# Calculated Debye temperature, Poisson's ratio and band gap of crystals of space group Imm2 that contain tin

For 10 crystals of space group Imm2 that contain tin, the Debye temperature, Poisson's ratio and band gap were calculated with PBEsol. The calculations were run in the unnamed plane-wave code, and the results are collected in the table below.

| crystal | elastic Debye temperature (K) | Poisson's ratio | band gap (eV) |
|---|---|---|---|
| Mg2Zn2SiSnO8 | 530 | 0.3338 | 1.87 |
| Ge3Sn2C | 307 | 0.2594 | 0.00 |
| SiGe3Sn2 | 300 | 0.2415 | 0.00 |
| Si2Ge3Sn | 367 | 0.2254 | 0.19 |
| GeSn2Pb2 | 154 | 0.3196 | 0.00 |
| SiGeSnPbO8 | 541 | 0.3059 | 0.48 |
| SiSn | 305 | 0.2580 | 0.00 |
| Ge3Sn3N8 | 594 | 0.2523 | 0.49 |
| Ge2SnC3 | 617 | 0.1999 | 1.27 |
| TiSiGeSnO8 | 724 | 0.2774 | 1.85 |

The 3 crystals that contain oxygen have a mean band gap of 1.40 eV. For the others, the mean is 0.28 eV. Where the band gap is larger, the Debye temperature is mostly higher too. The tendency does not hold for Mg2Zn2SiSnO8 and Ge3Sn3N8. Of the two, Mg2Zn2SiSnO8 has the larger band gap, at 1.87 eV compared with 0.49 eV. Its Debye temperature, however, is lower: 530 K compared with 594 K.